The table below lists the maximum zone-centre phonon frequency without LO shift and band gap of 9 crystals that contain antimony, calculated with r2SCAN in VASP 6.6.1. The column for the mean atomic mass is derived from the formula of each crystal rather than from the calculations.

| crystal | structure | max. phonon at Γ, no LO shift (cm⁻¹) | band gap (eV) | mean atomic mass (u) |
|---|---|---|---|---|
| Nb2SbC | P6_3/mmc | 585.9 | 0.000 | 80 |
| AlBSb2 | R3m | 554.5 | 0.000 | 70 |
| Sr3Si2Sb4 | C2/c | 433.7 | 0.757 | 90 |
| Al4SbAs3 | Pmm2 | 382.5 | 1.153 | 57 |
| Al2Ga2SbAs3 | Pm | 367.8 | 0.987 | 67 |
| Ga3Sb2P | Imm2 | 350.4 | 0.493 | 81 |
| SrHfSb2S2 | P4mm | 286.4 | 0.000 | 96 |
| TaNb3Sb4 | Pmm2 | 233.0 | 0.000 | 118 |
| K3Sb | Fm-3m | 117.9 | 1.328 | 60 |

The band gap and the mean atomic mass tend to move in opposite directions: crystals with a larger band gap mostly show a lower mean atomic mass. Sr3Si2Sb4 departs from this tendency: its band gap is larger than that of AlBSb2 (0.757 eV against 0.000 eV), yet its mean atomic mass is higher (90 u against 70 u).